Below are 15 point defects in crystals that contain lithium. For each one, the table gives gap between filled and empty levels and maximum atomic spin moment. The values come from LDA calculations in GPAW. The structures used here come from an earlier relaxation with r2SCAN.

\begin{tabular}{lrrrr}
\hline
crystal & crystal structure & defect & gap between filled and empty levels (eV) & max. spin moment of an atom (μB) \\
\hline
LiH2N & I-4 & 25\% C & 0.695 & 0.3 \\
Li3SbS3 & R-3 & Si-doped, cell of 28 atoms & 0.544 & 0.2 \\
LiSi2N3 & Cmc2\_1 & H interstitial, cell of 37 atoms & 0.434 & 0.1 \\
LiGe2N3 & Cmc2\_1 & C-doped, cell of 36 atoms & 0.366 & 0.2 \\
LiC & Immm & far pair of B dopants, cell of 32 atoms & 0.346 & 0.1 \\
LiTaO3 & R3c & Ba-doped, cell of 40 atoms & 0.335 & 0.4 \\
LiCl & rock salt & Zn-doped, cell of 54 atoms & 0.167 & 0.4 \\
Li2In2SeS3 & C2 & 8.33\% P & 0.057 & 0.3 \\
LiAsF6 & R-3 & Sn-doped, cell of 32 atoms & 0.000 & 0.1 \\
LiIO3 & P6\_3 & Sn-doped, cell of 30 atoms & 0.000 & 0.1 \\
LiNbO3 & R3c & Pt-doped, cell of 40 atoms & 0.000 & 0.4 \\
Li7NbO6 & R3 & Nb interstitial, cell of 29 atoms & 0.000 & 0.6 \\
LiInTe2 & I-42d & Li-on-In antisite, cell of 32 atoms & 0.000 & 0.0 \\
Li2TiO3 & C2/c & Li-on-Ti antisite, cell of 36 atoms & 0.000 & 0.4 \\
Li2TaSbO6 & R3 & Hf-doped, cell of 40 atoms & 0.000 & 0.1 \\
\hline
\end{tabular}

Is gap between filled and empty levels related to maximum atomic spin moment in this table? Not in any clear way.